None of the numbers below were measured. The density and volume per atom of these 9 crystals of space group P1 were calculated with PBE in VASP. Mean atomic masses need no calculations of this kind, since the formula fixes them.

| crystal | mean atomic mass (u) | density (g/cm³) | volume per atom (Å³) |
|---|---|---|---|
| In2Te2O | 100 | 4.9 | 34.04 |
| AgSb7 | 120 | 6.5 | 30.45 |
| BeSn2S3 | 57 | 3.4 | 28.06 |
| Cd2S | 86 | 5.3 | 26.80 |
| W4HS8 | 76 | 6.3 | 20.24 |
| Ta9Al | 166 | 15.3 | 18.01 |
| Li2Rh | 39 | 4.4 | 14.69 |
| BeCdO2 | 38 | 6.0 | 10.66 |
| CoH3 | 15 | 5.6 | 4.59 |

In2Te2O has the largest volume per atom in the table, at 34.04 Å³, and CoH3 the smallest, at 4.59 Å³. The mean atomic mass generally follows the volume per atom. Crystals with a larger volume per atom mostly show a higher mean atomic mass, even if not all of them do. BeSn2S3 and Ta9Al go against this trend. BeSn2S3 has the larger volume per atom (28.06 Å³ against 18.01 Å³), yet its mean atomic mass is lower, at 57 u against 166 u.